Progress table: effective electron mass and minimum direct gap of crystals that contain tin

I have now computed effective electron mass and minimum direct gap for 12 crystals that contain tin with LAK, running VASP, and the results are collected in the following table. The starting point was a set of structures relaxed earlier with r2SCAN+D3(BJ). Unlike the other columns, the mean atomic mass needs no calculation beyond the formula.

<table>
<tr><th>crystal</th><th>structure</th><th>mean atomic mass (u)</th><th>electron mass (mₑ)</th><th>minimum direct gap (eV)</th></tr>
<tr><td>MgSnO2</td><td>Imma</td><td>44</td><td>0.815</td><td>2.082</td></tr>
<tr><td>MgCd2SnO4</td><td>Amm2</td><td>54</td><td>0.380</td><td>0.891</td></tr>
<tr><td>MgSn5O6</td><td>P4mm</td><td>59</td><td>0.380</td><td>1.721</td></tr>
<tr><td>ZnSn3O4</td><td>Pmm2</td><td>61</td><td>0.464</td><td>1.852</td></tr>
<tr><td>ZrHfSnS6</td><td>P3m1</td><td>65</td><td>0.664</td><td>2.102</td></tr>
<tr><td>SnSeS</td><td>P6_3mc</td><td>77</td><td>0.367</td><td>1.647</td></tr>
<tr><td>Pt2Sn2SeS7</td><td>Cm</td><td>78</td><td>0.525</td><td>1.789</td></tr>
<tr><td>Sn3Se4S2</td><td>P3m1</td><td>82</td><td>0.400</td><td>1.553</td></tr>
<tr><td>Sn2Se3S</td><td>P2_1/m</td><td>84</td><td>0.371</td><td>1.293</td></tr>
<tr><td>SnBr4</td><td>P2_1/c</td><td>88</td><td>0.670</td><td>3.225</td></tr>
<tr><td>ZrSn3Se8</td><td>P-3m1</td><td>90</td><td>0.461</td><td>0.734</td></tr>
<tr><td>ZrHfSnSe6</td><td>P3m1</td><td>96</td><td>0.495</td><td>1.529</td></tr>
</table>

- On the whole, a larger effective electron mass is mostly found in the crystals whose minimum direct gap is larger.
- I note an exception in SnSeS compared with ZrSn3Se8: its minimum direct gap is larger (1.647 eV versus 0.734 eV), while its effective electron mass is smaller (0.367 mₑ versus 0.461 mₑ).
- Among these results, SnSeS has the smallest effective electron mass (0.367 mₑ) and MgSnO2 the largest effective electron mass (0.815 mₑ).